**Crystals of space group P3m1 that contain sulfur: density, elastic constant C13 and Young's modulus**

The table below lists the density, elastic constant C13 and Young's modulus of 11 crystals of space group P3m1 that contain sulfur, all calculated with PBE+D3(BJ) in VASP.

| crystal | density (g/cm³) | C13 (GPa) | Young's modulus (GPa) |
|---|---|---|---|
| Re2Se3S | 9.6 | 33.92 | 80 |
| Re2SeS3 | 8.7 | 33.92 | 75 |
| ReMoTe2S2 | 8.3 | 25.99 | 98 |
| HgPb2TeS2 | 7.4 | 7.17 | 20 |
| TiPtSe3S | 7.0 | 24.78 | 77 |
| ZrPtS4 | 5.6 | 16.46 | 68 |
| Zr2Se3S | 5.3 | 9.72 | 65 |
| GeSn3Se4S4 | 5.2 | 15.35 | 54 |
| GaIn3Se2S2 | 5.0 | 11.82 | 41 |
| GaIn3S4 | 4.5 | 12.58 | 45 |
| Zr3SeS5 | 4.3 | 9.19 | 67 |

- Among the crystals that contain rhenium, 3 in all, the mean elastic constant C13 is 31.28 GPa, while the remaining crystals average 13.38 GPa.
- Crystals with a higher elastic constant C13 mostly have a higher Young's modulus as well.
- The tendency does not hold everywhere. Compare GaIn3S4 and Zr3SeS5: the elastic constant C13 is 12.58 GPa for GaIn3S4 and 9.19 GPa for Zr3SeS5, while the Young's modulus is 45 GPa for GaIn3S4 and 67 GPa for Zr3SeS5, so the Young's modulus of GaIn3S4 is lower.